## Crystals that contain oxygen: calculated band gaps

For 11 crystals that contain oxygen I calculated the band gaps with HSE03, using VASP. The results are in the table. The crystal structures had been relaxed with PBEsol before these calculations. The mean atomic mass did not need a calculation and simply followed from the chemical formula.

| crystal | band gap (eV) | mean atomic mass (u) |
|---|---|---|
| HfO2 (P4_2/nmc) | 6.042 | 70.16 |
| BaSbClO2 (Cmcm) | 3.816 | 65.31 |
| TaSbO5 (Amm2) | 2.674 | 54.67 |
| HfGeO4 (P-4m2) | 2.309 | 52.52 |
| Sr2HfTiO6 (Fm-3m) | 3.819 | 49.76 |
| CaTaSbO6 (F-43m) | 4.604 | 48.75 |
| HfTiO4 (C2/m) | 4.084 | 48.39 |
| HfTiO4 (P-3m1) | 4.787 | 48.39 |
| BeWO4 (F-43m) | 5.785 | 42.81 |
| SrTiO3 (Imma) | 3.155 | 36.70 |
| GeO2 (P3_221) | 5.050 | 34.88 |

The band gap ranged from 2.309 eV for HfGeO4 up to 6.042 eV for HfO2. The band gap did not follow the mean atomic mass in any clear way here. The calculations did not establish that every crystal here can be made. Several are known only on paper.